**Band gaps of crystals of space group R3m**

For this part of the report, 9 crystals of space group R3m were calculated with PBE in VASP, and their band gaps are given in the table. Before these calculations, all structures had been relaxed with PBEsol. Unlike the other columns, the mean atomic mass did not come from the calculations, since it follows from the formula alone.

| crystal | mean atomic mass (u) | band gap (eV) |
|---|---|---|
| Ge2SiN4 | 33 | 2.04 |
| ZrSnS3 | 61 | 0.67 |
| ZnHgSeS | 94 | 0.28 |
| AlGa4Sb5 | 91 | 0.21 |
| GeSnTeS | 88 | 0.18 |
| InBSbN | 65 | 0.00 |
| ZrSnTe3 | 119 | 0.00 |
| B4As2PN | 30 | 0.00 |
| NbInSi2 | 66 | 0.00 |

Across the table, the band gap did not follow the mean atomic mass in any clear way.